Using r2SCAN in VASP 6.6.1, I worked out the volume per atom and band gap for 9 crystals that contain gallium, and these calculated values make up the table below.

| crystal | structure | volume per atom (Å³) | band gap (eV) |
|---|---|---|---|
| GaInO3 | I4/mcm | 10.8 | 1.0 |
| AlGaIn2N4 | P3m1 | 13.2 | 0.8 |
| AlGa2PN2 | I-4m2 | 13.5 | 0.5 |
| GaIn5N6 | P31m | 14.9 | 0.3 |
| GaPt | CsCl type | 14.9 | 0.0 |
| LiGa3 | Cu3Au type | 16.0 | 0.0 |
| Ga2SeS2 | Imm2 | 22.9 | 1.1 |
| RbGaS2 | C2/c | 28.8 | 3.6 |
| GaInSb2 | P3m1 | 32.1 | 0.0 |

- Of the crystals in the table, GaInSb2 has the largest volume per atom (32.1 Å³) and GaInO3 has the smallest volume per atom (10.8 Å³).
- Knowing the volume per atom of a crystal in this table does not say much about its band gap.
- If the table is split into the 3 crystals that contain nitrogen and the remainder, the mean volume per atom is 13.9 Å³ for the first group and 20.9 Å³ for the second.